### Table of longitudinal speed of sound, Debye temperature and elastic constant C33 for crystals that contain zinc

Listed below are 15 crystals that contain zinc with their longitudinal speed of sound, Debye temperature and elastic constant C33, as calculated with rigid-ion Morse in LAMMPS 22 Jul 2025.

| crystal | structure | longitudinal speed of sound (km/s) | elastic Debye temperature (K) | C33 (GPa) |
|---|---|---|---|---|
| CaZnO2 | P3m1 | 5.2 | 211.1 | 169.2 |
| Zn4SiSnO8 | I-4 | 5.7 | 368.3 | 163.8 |
| MnZnSn2O6 | R3 | 5.9 | 452.9 | 201.6 |
| MgZn5O6 | P3m1 | 6.1 | 394.7 | 168.0 |
| CaZnO2 | R-3m | 6.7 | 524.6 | 262.2 |
| CaZnO2 | R3m | 6.7 | 528.4 | 203.6 |
| Ca2ZnO3 | P-3m1 | 6.8 | 509.1 | 232.8 |
| Mg2Zn2Ge3SnO12 | R3 | 7.0 | 568.9 | 284.5 |
| Zn4SiGeSn2O12 | R3 | 7.3 | 607.6 | 372.4 |
| Ti2ZnNiO6 | R3 | 7.4 | 600.4 | 282.6 |
| ZnSiO3 | R3c | 7.4 | 605.5 | 308.9 |
| Ca4ZnO5 | I4/m | 7.4 | 593.7 | 263.2 |
| ScZnAlO4 | R3m | 8.1 | 609.0 | 292.0 |
| CaTi2ZnO6 | P4/mmm | 8.4 | 706.2 | 285.2 |
| Mg4ZnO5 | R-3m | 8.5 | 768.4 | 317.4 |

Of the crystals listed, Zn4SiGeSn2O12 had the highest elastic constant C33, 372.4 GPa, and Zn4SiSnO8 had the lowest elastic constant C33, 163.8 GPa. The table showed a tendency for crystals of higher Debye temperature to have a higher elastic constant C33.

Not every crystal followed this tendency. CaTi2ZnO6, with a Debye temperature of 706.2 K, had a higher Debye temperature than Zn4SiGeSn2O12 (607.6 K), yet its elastic constant C33 of 285.2 GPa was lower than the 372.4 GPa of Zn4SiGeSn2O12. The Debye temperature was almost equal for Zn4SiGeSn2O12 (607.6 K) and Ti2ZnNiO6 (600.4 K), whereas the elastic constant C33 was distinctly different (372.4 GPa and 282.6 GPa). Some of these crystals exist only on paper, and calculations of this kind did not show whether all of them can be made.